# Table of surface energy and ionisation energy for films with (001) faces

The surface energy and ionisation energy shown here for 12 films with (001) faces are calculated values. VASP was used, with PBEsol as the method.

```
crystal	crystal structure	film	surface energy (J/m²)	ionisation energy (eV)
KCl(001)	rock salt	6.2 Å	0.129	6.244
K2MgH2F2(001)	I4/mmm	13.3 Å	0.141	4.252
Na3PS4(001)	I-43m	17.3 Å	0.311	5.707
CdCl2(001)	Pnnm	9.7 Å	0.355	7.344
MgS(001)	rock salt	10.4 Å	0.492	5.584
MgTiO3(001)	C2/m	6.4 Å	0.570	6.819
HfTiO4(001)	C2/m	6.5 Å	0.615	6.729
ZrS2(001)	P2_1/c	6.2 Å	0.634	6.414
ThS2(001)	Pnma	8.6 Å	0.661	6.706
YN(001)	rock salt	4.9 Å	1.087	2.953
Al2O3(001)	C2/m	16.4 Å	1.668	6.635
YNbO4(001)	P2_1	10.6 Å	1.811	3.558
```

When the ionisation energy and the surface energy are compared across the table, no consistent relation is found. Of all crystals in the table, YN(001) has the lowest ionisation energy (2.953 eV) and CdCl2(001) the highest (7.344 eV).